# Results for point defects in crystals that contain germanium: maximum atomic spin moment and gap between filled and empty levels

The 9 point defects in crystals that contain germanium in the table below were calculated with PBE+D3(BJ) in SIESTA, and for each we give the maximum atomic spin moment and gap between filled and empty levels. Before the calculations reported here, each structure was relaxed with PBE.

| crystal | crystal structure | defect | max. spin moment of an atom (μB) | gap between filled and empty levels (eV) |
|---|---|---|---|---|
| Si2GeN4 | Pm | C-doped, cell of 28 atoms | 0.564 | 0.545 |
| Mg2SiGeO6 | R3 | In-doped, cell of 40 atoms | 0.091 | 0.000 |
| Si4GeSnN8 | Pm | Si vacancy (site 1 of 4), cell of 27 atoms | 0.854 | 0.000 |
| Si5GeN8 | Pm | C-doped, cell of 28 atoms | 0.548 | 0.493 |
| BaGeF6 | R-3m | Al-doped, +1.6% biaxial strain in the (0001) plane, cell of 32 atoms | 0.142 | 0.019 |
| Si2Ge3SnN8 | Pm | Ge vacancy (site 3 of 3), cell of 27 atoms | 0.835 | 0.000 |
| Ge2AsP | – | 16.7% Si, sheet | 0.518 | 0.441 |
| Mg2GeSnO6 | R3 | Ge vacancy, cell of 39 atoms | 0.613 | 0.000 |
| BaHgGeSe4 | Ama2 | B-doped, cell of 28 atoms | 0.387 | 0.062 |

Splitting the table, we find a mean gap between filled and empty levels of 0.000 eV for the 3 crystals that contain tin and of 0.260 eV for all others. The gap between filled and empty levels and the maximum atomic spin moment vary largely independently of each other across the table.